**Table of maximum zone-centre phonon frequency without LO shift, elastic constant C33 and elastic constant C11: crystals of space group P-3m1**

Here are the maximum zone-centre phonon frequency without LO shift, elastic constant C33 and elastic constant C11 of 10 crystals of space group P-3m1. None of these values is taken from experiment: each comes from my own PET-OMat-S calculation in UPET.

\begin{tabular}{lrrr}
\hline
crystal & max. phonon at Γ, no LO shift (cm⁻¹) & C33 (GPa) & C11 (GPa) \\
\hline
TiAl2Pt3 & 314.4 & 218.8 & 285 \\
MgPb2Te2Se & 202.0 & 63.9 & 67 \\
Co3Ni2Ir & 261.8 & 389.4 & 407 \\
HgPb2Te3 & 104.6 & 51.4 & 41 \\
ScAl2FeO6 & 732.0 & 306.8 & 318 \\
KAgCl2 & 168.4 & 49.0 & 37 \\
ZnPb2SeS2 & 230.5 & 93.0 & 51 \\
Mn3CoTe4 & 163.8 & 76.8 & 79 \\
Al6Co3AgPt2 & 311.3 & 259.5 & 246 \\
NiPd & 265.8 & 279.7 & 254 \\
\hline
\end{tabular}

The elastic constant C11 ranges from 37 GPa for KAgCl2 up to 407 GPa for Co3Ni2Ir. In most cases, the crystal with the higher elastic constant C11 also has the higher elastic constant C33. One counterexample is TiAl2Pt3 compared with Al6Co3AgPt2. Its elastic constant C11 is higher (285 GPa versus 246 GPa), while its elastic constant C33 is lower (218.8 GPa versus 259.5 GPa). I average the elastic constant C11 separately: 53 GPa for the 3 crystals that contain lead, and 232 GPa for the rest.